For 7 crystals that contain aluminium we compute the band gaps with HSE12s, using VASP 6.6.1, and collect the results in the table below. Before these calculations, we relax the crystal structures with HSE06. The column of mean atomic masses follows from the formulas and owes nothing to the calculations.

| crystal | band gap (eV) | mean atomic mass (u) |
|---|---|---|
| InAlN2 (Pna2_1) | 3.0 | 42.45 |
| ZnAlAsSe (R3m) | 2.5 | 61.56 |
| ScAlIn2N4 (Cmmm) | 2.4 | 44.70 |
| AlCuTe2 (I-42d) | 2.4 | 86.43 |
| AlGaIn2N4 (Cmmm) | 2.0 | 47.80 |
| YAlIn2N4 (Cmmm) | 1.6 | 50.19 |
| AlSiP3 (Pnma) | 0.8 | 29.60 |

The mean atomic mass does not follow the band gap in any evident way here.